Calculated volume per atom, band gap, density and formation energy of crystals that contain oxygen

The values in the table are not measured but calculated: volume per atom, band gap, density and formation energy for 8 crystals that contain oxygen, obtained with r2SCAN+rVV10 in the unnamed code.

```
crystal	structure	volume per atom (Å³)	band gap (eV)	density (g/cm³)	formation energy (eV/atom)
Sc3O	P6_322	17.7	0.000	3.5	-1.610
CuSn3O4	Amm2	16.9	0.000	5.9	-1.184
ZnCd5O6	P31m	15.2	0.180	6.6	-1.267
Cu2O	Pn-3m	12.6	0.810	6.3	-0.487
RbKNb2O6	I4mm	13.2	1.972	5.1	-2.794
BaZrAl2O6	R32	10.8	3.526	5.8	-3.231
InPO4	I4_1/amd	10.9	4.042	5.3	-2.276
LuPO4	I4_1/amd	11.4	6.870	6.6	-3.324
```

If we order the crystals by volume per atom, the band gap mostly falls along the list. Not every pair follows this. Although LuPO4 has a larger volume per atom than BaZrAl2O6 (11.4 Å³ against 10.8 Å³), its band gap is larger (6.870 eV against 3.526 eV). In this set, no crystal has a volume per atom above that of Sc3O (17.7 Å³), and none has one below that of BaZrAl2O6 (10.8 Å³).